**Summary of lattice parameter a and density across crystals with the Heusler structure**

For 10 crystals with the Heusler structure, the table lists lattice parameter a and density. These are calculated values, obtained with LDA in GPAW.

```
crystal   a (Å)  density (g/cm³)
LiNi2Sn  5.8446              8.1
TiGaNi2  5.7557              8.2
RuWGe2   6.0697             12.8
HfGaNi2  5.9449             11.6
TiZnRh2  5.9710             10.0
Ga2IrRu  5.9617             13.6
ZrGaNi2  5.9728              8.7
LiCu2Ge  5.7458              7.2
InAuPd2  6.3410             13.7
Ru2SiAs  5.9300              9.7
```

In most cases a higher density goes with a larger lattice parameter a, although there are exceptions. There are exceptions, such as HfGaNi2 compared with ZrGaNi2. The density is higher for HfGaNi2, at 11.6 g/cm³ rather than 8.7 g/cm³, and yet the lattice parameter a is smaller, at 5.9449 Å rather than 5.9728 Å. The density increases consistently along TiGaNi2 8.2 g/cm³, ZrGaNi2 8.7 g/cm³, HfGaNi2 11.6 g/cm³, in which one element is exchanged for the one below it in the same group. Split the table into the 3 crystals that contain ruthenium and the rest, and the mean density is 12.0 g/cm³ in the first group and 9.6 g/cm³ in the second.

Measured volumes are usually a little larger than those from LDA, which means its densities run slightly high.